The following table contains 17 sheets that contain zinc. For each, the mean nearest-neighbour distance, energy above the bulk and band gap were computed with rev-vdW-DF2 in VASP.

| crystal | form | mean nearest-neighbour distance (Å) | energy above the bulk (J/m²) | band gap (eV) |
|---|---|---|---|---|
| ZnSnTeSe | 2 layers | 2.7006 | 1.2 | 0.00 |
| TiZnAs2S8 | 2 layers | 2.2269 | 0.3 | 0.31 |
| ZnSiTe3 | single layer | 2.7267 | 0.4 | 0.00 |
| ZnPS3 | single layer | 2.1478 | 0.3 | 2.15 |
| Zn2In2S5 | single layer | 2.4034 | 0.7 | 0.00 |
| ZnPtO2 | single layer | 2.0567 | 0.5 | 0.67 |
| ZnPbO2 | 2 layers | 2.1557 | 0.3 | 0.00 |
| ZnSnTe2 | 2 layers | 2.7306 | 0.3 | 0.33 |
| ZnSnS2 | single layer | 2.4387 | 0.3 | 1.70 |
| ZnGeSb2 | 2 layers | 2.7805 | 0.6 | 0.00 |
| ZnIn2S4 | 2 layers | 2.4440 | 0.6 | 0.00 |
| ZnSnSeS | single layer | 2.5001 | 0.3 | 1.76 |
| ZnBi2Te4 | single layer | 2.9901 | 0.4 | 0.55 |
| ZnCl2 | 3 layers | 2.4724 | 0.2 | 4.18 |
| Zn3SiSe | 2 layers | 2.4673 | 0.4 | 0.00 |
| Zn3CdCl8 | 2 layers | 2.4971 | 0.2 | 3.99 |
| MnZnBr4 | single layer | 2.6470 | 0.2 | 1.36 |

In general, the band gap is smaller where the energy above the bulk is higher, with some exceptions. One departure from the trend concerns ZnPtO2 and ZnPbO2. With an energy above the bulk of 0.5 J/m², ZnPtO2 lies above ZnPbO2 at 0.3 J/m², but its band gap, 0.67 eV, is larger than that of ZnPbO2, 0.00 eV.